The band gaps of 8 crystals that contain caesium were obtained from LDA calculations run in Quantum ESPRESSO, and the results are tabulated here. The geometries used here came from an earlier relaxation with PBEsol. The mean atomic mass was obtained from the formula of each crystal, not from the calculations.

\begin{tabular}{lrrr}
\hline
crystal & structure & band gap (eV) & mean atomic mass (u) \\
\hline
CsRbSnI6 & F-43m & 0.000 & 122 \\
Cs2Se3 & Cmc2\_1 & 0.625 & 101 \\
Cs2PdPt2S4 & C2/m & 1.157 & 99 \\
CsPbF3 & cubic perovskite & 2.544 & 79 \\
Cs2S3 & Cmc2\_1 & 1.230 & 72 \\
Cs3Sb2Cl9 & P321 & 2.150 & 69 \\
CsLiMoO4 & Cm & 3.949 & 43 \\
Cs2SrV4O12 & P4/mmm & 2.539 & 39 \\
\hline
\end{tabular}

In most cases, a higher mean atomic mass went with a smaller band gap. CsPbF3 and Cs3Sb2Cl9 went against this. With a mean atomic mass of 79 u, CsPbF3 exceeded Cs3Sb2Cl9, at 69 u, yet the band gap of CsPbF3 was 2.544 eV and thus larger than the 2.150 eV of Cs3Sb2Cl9. The band gap ranged from 0.000 eV for CsRbSnI6 to 3.949 eV for CsLiMoO4.